Crystals that contain niobium and their computed mean nearest-neighbour distance and effective hole mass

For 6 crystals that contain niobium, the following table gives the mean nearest-neighbour distance and effective hole mass. These values come from calculations with r2SCAN, carried out in VASP.

| crystal | structure | mean nearest-neighbour distance (Å) | hole mass (mₑ) |
|---|---|---|---|
| Na3Ta2NbB2O12 | Amm2 | 1.819 | 2.0 |
| TaNb2AsO10 | Pm | 1.823 | 1.7 |
| Nb2O5 | C2/m | 1.857 | 1.9 |
| ScNbPb2O6 | Amm2 | 2.033 | 0.6 |
| Ta3NbN4 | C2 | 2.216 | 0.2 |
| TaNbSe5 | Pmm2 | 2.385 | 0.9 |

- Crystals with a larger effective hole mass tend to have a smaller mean nearest-neighbour distance, although this is a tendency rather than a strict rule.
- Nb2O5 and TaNb2AsO10 run against this tendency. Nb2O5 has the larger effective hole mass (1.9 mₑ against 1.7 mₑ), while its mean nearest-neighbour distance of 1.857 Å is larger than the 1.823 Å of TaNb2AsO10.
- Of all the crystals in the table, TaNbSe5 has the largest mean nearest-neighbour distance, at 2.385 Å, whereas Na3Ta2NbB2O12 has the smallest mean nearest-neighbour distance, at 1.819 Å.